The following density and mean nearest-neighbour distance values were obtained from MACE 0.3.16 calculations with MACE-MPA-0. The set comprised 15 crystals that contain silicon. The mean atomic mass was not a result of the calculations. It followed from the chemical formula.

```
crystal,structure,density (g/cm³),mean nearest-neighbour distance (Å),mean atomic mass (u)
LaRh2Si2,I4/mmm,7.473,2.592,80.18
SiGe,Pmm2,3.852,2.394,50.36
HfSi5C6,P3m1,4.703,1.926,32.58
HfNbSi2,Pmmn,8.168,2.629,81.89
IrSi,P2_13,13.865,2.477,110.15
ZrHf2SiO8,Amm2,7.488,1.918,50.36
Sr6Si2SO,C2/m,3.543,2.727,62.99
Y2AlSi2Sn,C2/m,4.973,2.776,63.28
SiO2,Fddd,2.373,1.622,20.03
RbAlSiO4,P6_3,3.090,1.862,29.22
CoPtSi,Pm,12.025,2.311,94.03
HfSi4Ge2C3,I-4m2,5.186,2.035,47.21
Zr2TiNbSi8,Pmm2,4.835,2.545,45.66
CoNiSi2Ge2,R3m,6.146,2.339,53.18
Na4SiCO6,C2,2.372,1.742,19.00
```

The density was highest for IrSi (13.865 g/cm³) and lowest for Na4SiCO6 (2.372 g/cm³). As a rule, where the mean atomic mass was higher, the density was higher too. The trend did not hold for Sr6Si2SO compared with HfSi4Ge2C3. Although Sr6Si2SO had the higher mean atomic mass (62.99 u versus 47.21 u), its density (3.543 g/cm³) was lower than that of HfSi4Ge2C3 (5.186 g/cm³). Sr6Si2SO was the less dense of the two even though its atoms were heavier. Each atom took up more room, 29.5 Å³ against 15.1 Å³ for HfSi4Ge2C3, and since density is mean atomic mass over volume per atom, this accounted for the difference. A mean density of 3.773 g/cm³ was found for the 5 crystals that contain oxygen, compared with 7.123 g/cm³ for the remainder.